We report the elastic constant C44, density and Debye temperature of 15 crystals that contain nitrogen, calculated at the SevenNet-l3i5 level with SevenNet 0.13.0.

```
crystal	C44 (GPa)	density (g/cm³)	elastic Debye temperature (K)
Ti3C2N (I4/mmm)	156.71	5.002	882
ZrGe5N8 (R-3m)	109.48	6.129	641
Ti3GaN2 (P6_3/mmc)	91.93	5.615	608
Sc2AlN3 (R3)	106.48	3.472	599
GaN (rock salt)	166.08	7.120	585
HfTiCN (P3m1)	94.40	9.350	541
Zr2TiN2O (I4/mmm)	55.19	6.612	531
Ti6NO (P-31c)	65.26	4.734	514
ZrMoN2 (P-3m1)	110.33	7.828	499
Sc3GaN4 (P-43m)	66.46	3.876	490
Ta2MoN3 (P-6m2)	87.73	12.954	473
Y3GaInN5 (R3m)	73.49	6.449	455
Hf2NbAlN4 (I-4m2)	50.13	10.074	441
VN (rock salt)	6.77	6.146	421
AlInSbN (R3m)	16.00	5.172	201
```

With 882 K, the Debye temperature of Ti3C2N is the highest in the set. At the other end, AlInSbN has 201 K. A higher elastic constant C44 mostly goes with a higher Debye temperature, though not in every case. For ZrMoN2 and Ti3GaN2, the trend is reversed: 110.33 GPa against 91.93 GPa in elastic constant C44, but 499 K against 608 K in Debye temperature, so the Debye temperature of ZrMoN2 is lower. Crystals that contain aluminium (3 in total) have a mean Debye temperature of 414 K, against 553 K for the others.